# The band gap and mean nearest-neighbour distance of crystals that contain aluminium from calculation

I calculated the band gap and mean nearest-neighbour distance of 7 crystals that contain aluminium with rSCAN, using VASP 6.6.1, and collect the results in the table below. The mean atomic mass column requires no calculation, as it is determined by the formula of each crystal.

| crystal | structure | band gap (eV) | mean atomic mass (u) | mean nearest-neighbour distance (Å) |
|---|---|---|---|---|
| MgAl2O4 | spinel | 6.246 | 20.3 | 1.916 |
| AlP | rock salt | 0.000 | 29.0 | 2.518 |
| Al2AsP | R3m | 1.706 | 40.0 | 2.391 |
| AlNi | CsCl type | 0.000 | 42.8 | 2.475 |
| Al3Ga2As3P2 | R3m | 1.575 | 50.7 | 2.400 |
| GaAlAs2 | P-4m2 | 1.426 | 61.6 | 2.455 |
| Al3In2Sb4P | R3m | 0.000 | 82.9 | 2.620 |

The mean nearest-neighbour distance and the band gap broadly run against each other in this table. A larger mean nearest-neighbour distance usually comes with a smaller band gap. At 2.620 Å, the mean nearest-neighbour distance of Al3In2Sb4P is the largest in the table. The smallest mean nearest-neighbour distance, 1.916 Å, belongs to MgAl2O4.